The table lists the bulk modulus and entropy at 298 K of 15 crystals of space group Pa-3. All values were calculated with PET-OMAD-S in UPET.

```
crystal  bulk modulus (GPa)  entropy at 298 K (J/(K·mol of atoms))
GeO2                 259.37                                  14.24
SnO2                 202.82                                  18.90
OsS2                 197.43                                  21.31
PtP2                 171.28                                  22.31
FeS2                 168.43                                  17.55
OsSe2                159.51                                  29.39
OsTe2                132.50                                  34.29
RhSe2                125.35                                  33.75
RuTe2                111.19                                  33.22
FeTe2                109.21                                  32.19
RhTe2                107.04                                  38.24
NiSe2                103.95                                  33.56
CuS2                  92.13                                  29.57
PtBi2                 87.87                                  47.08
MgTe2                 41.18                                  40.87
```

In most cases, a higher bulk modulus comes with a lower entropy at 298 K. OsTe2 and CuS2 go against this trend. OsTe2 has the higher bulk modulus of the two, 132.50 GPa against 92.13 GPa. Yet its entropy at 298 K is higher: 34.29 J/(K·mol of atoms) against 29.57 J/(K·mol of atoms). The bulk modulus ranges from 41.18 GPa for MgTe2 to 259.37 GPa for GeO2. The series OsS2 197.43 GPa, OsSe2 159.51 GPa, OsTe2 132.50 GPa changes one element down a group. Its bulk modulus goes down at each step. Among these crystals, 5 contain tellurium. Their mean bulk modulus is 100.22 GPa. For the rest it is 156.81 GPa.